### Crystals of space group P3m1 that contain nitrogen: effective hole mass, maximum zone-centre phonon frequency without LO shift and lattice parameter a

The table holds the effective hole mass, maximum zone-centre phonon frequency without LO shift and lattice parameter a of 16 crystals of space group P3m1 that contain nitrogen. All values are my own calculations with PBEsol, run in VASP.

| crystal | hole mass (mₑ) | max. phonon at Γ, no LO shift (cm⁻¹) | a (Å) |
|---|---|---|---|
| AlB3P2N2 | 0.384 | 977.8 | 3.030 |
| InBN2 | 0.375 | 1135.6 | 3.040 |
| ZnSiN2 | 0.615 | 999.6 | 3.044 |
| Al5GaN6 | 0.760 | 841.8 | 3.110 |
| GaAl3N4 | 0.709 | 806.4 | 3.130 |
| ScAl5N6 | 1.382 | 829.1 | 3.141 |
| GaBPN | 0.392 | 884.0 | 3.178 |
| LuAl3N4 | 0.946 | 800.5 | 3.232 |
| YScGaN3 | 0.610 | 611.6 | 3.233 |
| YAl3N4 | 0.787 | 804.0 | 3.250 |
| InSiCN | 0.530 | 804.2 | 3.250 |
| Al3GaIn2N6 | 0.630 | 802.4 | 3.255 |
| YAl2GaN4 | 0.826 | 786.4 | 3.273 |
| LaAlInN3 | 0.657 | 575.3 | 3.323 |
| YGa2N3 | 1.025 | 698.2 | 3.336 |
| Sc2InN3 | 0.666 | 632.1 | 3.471 |

Crystals with a larger lattice parameter a mostly have a lower maximum zone-centre phonon frequency without LO shift, though not without exceptions. Al3GaIn2N6 does not fit this: its lattice parameter a is larger than that of YScGaN3 (3.255 Å against 3.233 Å), yet its maximum zone-centre phonon frequency without LO shift is higher (802.4 cm⁻¹ against 611.6 cm⁻¹). The 3 crystals that contain boron have a mean maximum zone-centre phonon frequency without LO shift of 999.1 cm⁻¹, the others one of 768.6 cm⁻¹.